### Maximum atomic spin moment and maximum gap near the Fermi level of point defects in crystals that contain sulfur

Listed below are 9 point defects in crystals that contain sulfur with their maximum atomic spin moment and maximum gap near the Fermi level, as calculated with LDA in CP2K. The geometries used here came from an earlier relaxation with PBEsol.

| crystal | crystal structure | defect | max. spin moment of an atom (μB) | max. gap near the Fermi level (eV) |
|---|---|---|---|---|
| ZnS | P6_3mc | Zn vacancy (site 3 of 3), cell of 35 atoms | 0.00 | 1.8 |
| NaBiS2 | R-3m | Na-on-Bi antisite, cell of 28 atoms | 0.00 | 1.6 |
| MgZn2CdS4 | P3m1 | Cd vacancy, +1.5% biaxial strain in the (0001) plane, cell of 31 atoms | 0.00 | 1.6 |
| SiGeS4 | I-4 | P-doped, cell of 30 atoms | 0.75 | 1.2 |
| InPS4 | C2 | 12.5% As, +0.75% biaxial strain in the (100) plane | 0.74 | 1.0 |
| CdSO4 | Pmn2_1 | P-doped, cell of 24 atoms | 0.90 | 0.8 |
| AlGaS3 | R3c | S-on-Al antisite, cell of 40 atoms | 0.33 | 0.7 |
| Ga2TeS2 | I4_1md | Sn-doped, cell of 30 atoms | 0.39 | 0.6 |
| MnS | R-3m | Se-doped, cell of 28 atoms | 4.37 | 0.5 |

Crystals with a larger maximum gap near the Fermi level tended to have a smaller maximum atomic spin moment. Compared with the S-on-Al antisite in AlGaS3, P-doped SiGeS4 had a larger maximum gap near the Fermi level, 1.2 eV against 0.7 eV, but a larger maximum atomic spin moment, 0.75 μB against 0.33 μB, contrary to the tendency.